The table summarizes LDA (VWN) results from FLEUR MaX-R8.1 for the net spin moments per atom of 6 crystals of space group P2/m. All calculations start from structures that had already been relaxed with PBE+D3(BJ). Note on the columns: the mean atomic mass is derived from the formula, not from the calculations.

| crystal | net moment per atom (μB) | mean atomic mass (u) |
|---|---|---|
| Hf3VS8 | 0.08 | 70.24 |
| HfVTe4 | 0.20 | 123.31 |
| VPtSe4 | 0.20 | 93.65 |
| VPtTe4 | 0.26 | 126.07 |
| VPtS4 | 0.18 | 62.38 |
| VAlSe4 | 0.00 | 65.63 |

Among these crystals, VPtTe4 has the largest net spin moment per atom at 0.26 μB, while VAlSe4 has the smallest at 0.00 μB. Broadly, crystals with a larger net spin moment per atom also tend to have a higher mean atomic mass. Not every crystal follows this pattern. Compare VPtS4 and Hf3VS8, whose net spin moment per atom values are 0.18 μB and 0.08 μB, respectively. Although the net spin moment per atom of VPtS4 is larger, its mean atomic mass (62.38 u) is lower than that of Hf3VS8 (70.24 u).